Calculated mean nearest-neighbour distance, density of states near the Fermi level and work function for films that contain rhodium

This table records the calculated mean nearest-neighbour distance, density of states near the Fermi level and work function for 12 films that contain rhodium. All calculations were done with PBEsol in the unnamed code.

```
crystal           crystal structure                     film  mean nearest-neighbour distance (Å)  DOS within 0.2 eV of the Fermi level (states/eV per atom)  work function (eV)
Rh2SiGe(010)                 Pmc2_1                   19.3 Å                                 2.39                                                        0.3                 4.6
Co3Rh(001)                        –  14 Å, Rh at the surface                                 2.45                                                        1.4                 5.2
CoRh(001)                         –   8 Å, Co at the surface                                 2.49                                                        1.5                 4.9
Al3CoRhRu(010)                 Amm2                    6.2 Å                                 2.49                                                        0.8                 4.8
CoPt2Rh(010)                   C2/m                    8.1 Å                                 2.55                                                        1.6                 5.0
VRh8(100)                    I4/mmm                    8.0 Å                                 2.56                                                        1.2                 4.6
RhTe2(11-20)              CdI2 type                    9.8 Å                                 2.56                                                        0.6                 4.9
Rh7Ge2Pb5(10-10)                  –  11 Å, Ge at the surface                                 2.59                                                        0.6                 4.2
PtRh(10-10)                    R-3m                    5.5 Å                                 2.61                                                        1.8                 5.3
ThRh2(10-10)               P6_3/mmc                    8.1 Å                                 2.64                                                        0.7                 3.4
Pd2Rh(0001)               CdI2 type                   13.5 Å                                 2.69                                                        2.0                 5.2
HfRh3(111)               Cu3Au type                   11.2 Å                                 2.70                                                        1.0                 4.7
```

The work function ranged from 3.4 eV for ThRh2(10-10) to 5.3 eV for PtRh(10-10), so these two crystals had the smallest and the largest work function in the set. Across the table, the work function was generally larger for crystals whose density of states near the Fermi level was higher. VRh8(100) did not follow this tendency. Its density of states near the Fermi level was higher than that of RhTe2(11-20) (1.2 states/eV per atom against 0.6 states/eV per atom), yet its work function was smaller, at 4.6 eV against 4.9 eV.